Calculations with r2SCAN in VASP 6.6.1 were carried out for 7 films with (111) faces. The table gives the resulting maximum atomic spin moment and work function. The crystal structures used in these calculations had previously been relaxed with PBEsol.

```
crystal,crystal structure,film,max. spin moment of an atom (μB),work function (eV)
Ni(111),fcc,14.0 Å,0.8,4.900
FePt3(111),Cu3Au type,6.7 Å,3.5,5.310
CrAu3(111),Cu3Au type,9.3 Å,4.1,4.893
Fe3Ni(111),Cu3Au type,6.0 Å,3.0,5.063
Fe(111),–,"7 Å, Fe at the surface",3.0,3.654
FePd3(111),Cu3Au type,6.6 Å,3.5,4.933
FeNi3(111),Cu3Au type,8.1 Å,3.2,5.074
```

Of the crystals in the table, FePt3(111) has the largest work function at 5.310 eV, and Fe(111) the smallest at 3.654 eV. For the crystals listed, the work function gives no reliable indication of the maximum atomic spin moment. For Ni(111) and CrAu3(111), the work function values of 4.900 eV and 4.893 eV are nearly equal, whereas the maximum atomic spin moment values of 0.8 μB and 4.1 μB are not.